For 15 point defects in crystals that contain silicon, the gap between filled and empty levels and maximum atomic spin moment were calculated with SCAN in VASP 6.6.1 and are given in the table. Structures relaxed beforehand with r2SCAN were used.

```
crystal     crystal structure                                                   defect  gap between filled and empty levels (eV)  max. spin moment of an atom (μB)
SnSiO4                P-42_1m                             Si vacancy, cell of 23 atoms                                      0.00                              0.62
SiP                         –  Si-on-P antisite (site 3 of 3), sheet, cell of 36 atoms                                      0.79                              0.23
ZrSiC2                   P3m1               C vacancy (next to 4 Zr), cell of 31 atoms                                      0.00                              0.23
Mg3In2SiO8                 Cm               In vacancy (site 1 of 2), cell of 27 atoms                                      0.08                              0.63
Si5GeN8                    Cc                N vacancy (site 4 of 8), cell of 27 atoms                                      1.10                              0.18
Si2Ge3SnN8                 Pm                                                  6.25% C                                      1.23                              0.40
Si2SnN4                P2_1/m                                B-doped, cell of 28 atoms                                      0.00                              0.28
Si6GeC5                  P31m                                                 5.56% Bi                                      0.00                              0.15
Sc2Si2O7                 C2/m                                                 16.7% Pb                                      0.48                              0.28
Al2SiO5                   P-1                               Cd-doped, cell of 32 atoms                                      0.24                              0.40
HfSiC2                    R3m                               La-doped, cell of 28 atoms                                      0.77                              0.39
SiGeN2O                  P2_1                                                 16.7% As                                      1.35                              0.39
SiCO4                    P2_1                               Al-doped, cell of 24 atoms                                      0.00                              0.21
SiO2                   P3_221                               Al-doped, cell of 27 atoms                                      0.00                              0.22
SiGe3O8                  Cmmm                               As-doped, cell of 24 atoms                                      0.83                              0.33
```

The In vacancy in Mg3In2SiO8 has the largest maximum atomic spin moment of the table, 0.63 μB, and Si6GeC5 with 5.56% Bi the smallest, 0.15 μB. No systematic connection between the maximum atomic spin moment and the gap between filled and empty levels can be made out from the values listed. The 3 crystals that contain tin have a mean maximum atomic spin moment of 0.43 μB, the others one of 0.30 μB.